Here we collect 11 films with (100) faces and list their mean nearest-neighbour distance and surface energy. All values were calculated with MACE-MPA-0+D3(BJ), using MACE.

| crystal | crystal structure | film | mean nearest-neighbour distance (Å) | surface energy (J/m²) |
|---|---|---|---|---|
| GeO2(100) | Pbcn | 8.7 Å | 1.852 | 1.9 |
| In3Ru(100) | P4_2/mnm | 7.0 Å | 2.689 | 1.5 |
| In2O3(100) | Pbcn | 8.0 Å | 2.108 | 1.4 |
| Al4GaAs5(100) | I-4 | 4.5 Å | 2.568 | 1.3 |
| Sr2MgB2O6(100) | C2/m | 12.0 Å | 1.667 | 1.3 |
| SnSiO4(100) | P-42_1m | 8.9 Å | 1.806 | 1.3 |
| MgSiO3(100) | C2/m | 10.4 Å | 1.780 | 1.2 |
| LaCuSO(100) | P4/nmm | 4.0 Å | 2.268 | 1.0 |
| GaPO4(100) | I-4 | 9.9 Å | 1.595 | 1.0 |
| ZrTiO4(100) | C2/m | 12.1 Å | 1.931 | 1.0 |
| BaTeS2(100) | P-42_1m | 14.4 Å | 2.657 | 0.5 |

If you look for a link between mean nearest-neighbour distance and surface energy in these data, you will not find a clear one. A similar mean nearest-neighbour distance does not mean a similar surface energy. For In3Ru(100) the values are 2.689 Å and 1.5 J/m², for BaTeS2(100) they are 2.657 Å and 0.5 J/m².